Values of work function, surface energy, band gap and mean nearest-neighbour distance in films that contain tin

For 11 films that contain tin, we calculated the work function, surface energy, band gap and mean nearest-neighbour distance with r2SCAN, using VASP 6.6.1. The results are collected in the table below.

```
crystal	crystal structure	film	work function (eV)	surface energy (J/m²)	band gap (eV)	mean nearest-neighbour distance (Å)
TiRu2Sn(110)	Heusler	8.8 Å	4.32	2.21	0.000	2.5898
AuSn(110)	P4/mmm	9.7 Å	4.38	0.39	0.000	2.9638
Sn3Te2Se(010)	C2/m	6.6 Å	4.26	0.46	0.000	2.9769
YAuSn(110)	half-Heusler	11.7 Å	3.92	1.36	0.000	2.8560
Cu2PdSn(010)	P2_1/m	6.6 Å	4.67	1.06	0.000	2.6300
AuSn4(001)	Ccce	13.0 Å	4.26	0.47	0.000	2.7854
Ni3Sn4(001)	C2/m	10.0 Å	4.36	0.98	0.000	2.5429
CuAgSn(001)	I4/mmm	18.9 Å	4.44	0.51	0.000	2.7119
BaAu2Sn2(100)	P4/nmm	9.5 Å	3.74	0.65	0.000	2.8966
Cu3Sn(0001)	P6_3/mmc	6.4 Å	4.64	1.06	0.000	2.6201
BaSn3(0001)	P6_3/mmc	5.4 Å	2.87	0.44	0.000	3.1916
```

Crystals with a larger mean nearest-neighbour distance mostly show a lower surface energy, although not every pair need follow this. The trend does not hold for YAuSn(110) and Ni3Sn4(001). Although the mean nearest-neighbour distance of YAuSn(110) is larger (2.8560 Å versus 2.5429 Å), its surface energy (1.36 J/m²) is higher than that of Ni3Sn4(001) (0.98 J/m²). Looking at the mean nearest-neighbour distance, the largest value belongs to BaSn3(0001) (3.1916 Å) and the smallest to Ni3Sn4(001) (2.5429 Å).